This table collects calculated lattice parameter b and lattice parameter a for 11 crystals of space group Ccc2, obtained with PBE+U in VASP.

```
crystal,b (Å),a (Å)
SrFeBO4,16.178,8.856
NiPbBO4,16.024,8.467
CaCrBO4,16.014,8.412
SrCrBO4,15.715,8.823
CaVBO4,15.703,8.521
CaCoBO4,15.485,8.556
MnGaBO4,14.984,8.167
MnAlBO4,14.690,8.080
MgCoBO4,14.640,8.201
MgCrBO4,14.422,8.456
SrNiCO4,13.664,9.298
```

Among these crystals, the lattice parameter a is largest for SrNiCO4 (9.298 Å) and smallest for MnAlBO4 (8.080 Å). The lattice parameter a does not follow the lattice parameter b in any clear way for these crystals. Going down the group in the series MgCrBO4 8.456 Å, CaCrBO4 8.412 Å, SrCrBO4 8.823 Å does not change the lattice parameter a in a consistent way.